## Notes on density of states near the Fermi level and work function of films with (001) faces

I used SIESTA with WC to calculate the density of states near the Fermi level and work function of the 11 films with (001) faces in this table. The geometries come from an earlier relaxation with PBEsol.

\begin{tabular}{lrrrr}
\hline
crystal & crystal structure & film & DOS within 0.2 eV of the Fermi level (states/eV per atom) & work function (eV) \\
\hline
NiPd(001) & C2/m & 13.0 Å & 1.554 & 4.947 \\
TiAlW(001) & Fmm2 & 7.0 Å & 1.364 & 4.305 \\
Fe(001) & – & 13 Å, Fe at the surface & 1.091 & 3.538 \\
Ta2Fe7(001) & – & 13 Å, Ta at the surface & 0.974 & 4.438 \\
Fe7Mo2(001) & – & 13 Å, Mo at the surface & 0.962 & 4.354 \\
TaW2Mo(001) & C2/c & 6.8 Å & 0.947 & 4.540 \\
Fe2CoPt(001) & Cmcm & 8.1 Å & 0.761 & 4.757 \\
TaW2(001) & Fmmm & 13.5 Å & 0.591 & 4.586 \\
Ta2C(001) & Pbcn & 10.7 Å & 0.490 & 3.130 \\
NiSbSe(001) & P2\_13 & 12.1 Å & 0.466 & 4.606 \\
HfTa2Si6(001) & C222 & 19.9 Å & 0.386 & 4.064 \\
\hline
\end{tabular}

NiPd(001) has the largest work function in the table, 4.947 eV, and Ta2C(001) has the smallest work function, 3.130 eV. In this set, knowing the work function of a crystal tells me little about its density of states near the Fermi level.